### Calculated elastic constant C44 and density of crystals of space group P4/mmm that contain nitrogen

We calculated the elastic constant C44 and density of 14 crystals of space group P4/mmm that contain nitrogen at the PBEsol level with VASP. The values are listed in the table below.

\begin{tabular}{lrr}
\hline
crystal & C44 (GPa) & density (g/cm³) \\
\hline
Al3InN4 & 208 & 5.457 \\
ScAlN2 & 201 & 4.171 \\
InAlN2 & 175 & 6.574 \\
TiNbCN & 168 & 6.768 \\
Sc3GaN4 & 158 & 4.993 \\
GaInN2 & 146 & 7.883 \\
TiMoN2 & 106 & 7.434 \\
Ti2SnBrN3 & 52 & 6.167 \\
Zn3BN3 & 20 & 5.742 \\
BaNa2BrN & 17 & 3.732 \\
Li2AgN & 15 & 3.608 \\
Cu2AgN & 12 & 6.862 \\
RbN3 & 1 & 2.759 \\
In2AgN & 1 & 6.114 \\
\hline
\end{tabular}

Across the table, the density is highest for GaInN2 (7.883 g/cm³) and lowest for RbN3 (2.759 g/cm³). The elastic constant C44 and the density do not appear to be correlated in any obvious way for these crystals. A mean density of 6.790 g/cm³ is found for the 3 crystals that contain titanium, and a mean of 5.263 g/cm³ for all others.